Calculated values of the density of states near the Fermi level and defect formation energy are reported for 12 antimony vacancies. All calculations were performed with VASP at the r2SCAN level.

```
crystal	crystal structure	defect	DOS within 0.4 eV of the Fermi level (states/eV per atom)	defect formation energy (eV)
Ga4Sb2AsP	Cm	Sb vacancy (site 2 of 2), cell of 31 atoms	0.10	2.444
Ga4In2Sb3P3	Pmm2	Sb vacancy (site 2 of 2), cell of 23 atoms	0.17	2.148
Al4Bi2SbP	P3m1	Sb vacancy, cell of 31 atoms	0.21	3.364
Ga2InBi2Sb	P3m1	Sb vacancy, cell of 23 atoms	0.22	2.417
AlIn5Sb4N2	Pm	Sb vacancy (site 1 of 4), cell of 23 atoms	0.23	1.752
NiCuSb2	P-3m1	Sb vacancy, cell of 35 atoms	0.39	1.461
In7Sb2As5	Immm	Sb vacancy, cell of 27 atoms	0.39	0.098
GaSb	I-4m2	Sb vacancy, cell of 31 atoms	0.39	1.193
Mg6GaSb	Pmm2	Sb vacancy, cell of 31 atoms	0.40	1.251
LaPd2Sb2	P4/nmm	Sb vacancy (4-fold site), cell of 29 atoms	0.43	1.111
Zr2CuSb3	P-4m2	Sb vacancy (8-fold site), cell of 23 atoms	0.56	3.323
La5Sb3	P6_3/mcm	Sb vacancy, cell of 31 atoms	1.02	4.386
```

The density of states near the Fermi level and the defect formation energy of the listed crystals do not appear to be correlated in any clear way. Averaged over the 3 crystals that contain phosphorus, the density of states near the Fermi level amounts to 0.16 states/eV per atom. The average over the rest of the table is 0.45 states/eV per atom. The upper end of the density of states near the Fermi level range is occupied by the Sb vacancy in La5Sb3 (1.02 states/eV per atom) and the lower end by the Sb vacancy in Ga4Sb2AsP (0.10 states/eV per atom). The defects are treated as neutral, and their energies refer to atoms exchanged with the pure elements.